The table below lists the lattice parameter c and volume per atom of 7 crystals of space group P-4m2 that contain nitrogen, calculated with WC in Quantum ESPRESSO 7.5.

\begin{tabular}{lrr}
\hline
crystal & c (Å) & volume per atom (Å³) \\
\hline
B2PN & 4.1355 & 8.6 \\
GaSbN2 & 5.2135 & 14.6 \\
TiAlN2 & 4.4920 & 11.3 \\
GaAlN2 & 4.4296 & 11.0 \\
B2AsN & 4.2806 & 9.5 \\
B2SbN & 6.4060 & 11.8 \\
GaInN2 & 4.7848 & 13.3 \\
\hline
\end{tabular}

- At the top of the volume per atom range sits GaSbN2 with 14.6 Å³. At the bottom is B2PN with 8.6 Å³.
- Volume per atom and lattice parameter c tend to rise together here, with some exceptions.
- Compare GaSbN2 with B2SbN. The volume per atom of GaSbN2 is larger (14.6 Å³ against 11.8 Å³), yet its lattice parameter c (5.2135 Å) is smaller than that of B2SbN (6.4060 Å).
- Along the series B2PN 8.6 Å³, B2AsN 9.5 Å³, B2SbN 11.8 Å³, one element moves down its group and the volume per atom rises at each step.